The table below collects the calculated lattice parameter c, elastic constant C13 and Debye temperature of 6 crystals of space group P3m1 that contain phosphorus, obtained with r2SCAN+rVV10 in VASP 6.6.1.

```
crystal      c (Å)  C13 (GPa)  elastic Debye temperature (K)
In3AsP2    10.3095         39                            283
Ga3AsP2     9.5406         39                            413
AlGa2SbP2   9.8388         36                            381
Al3AsP2     9.5787         44                            498
Ga3P2N      8.9304         54                            460
Al3P2N      8.9505         60                            599
```

Crystals with a higher elastic constant C13 mostly have a higher Debye temperature as well. Against this tendency, In3AsP2 has a higher elastic constant C13 than AlGa2SbP2 (39 GPa against 36 GPa) but a lower Debye temperature (283 K against 381 K).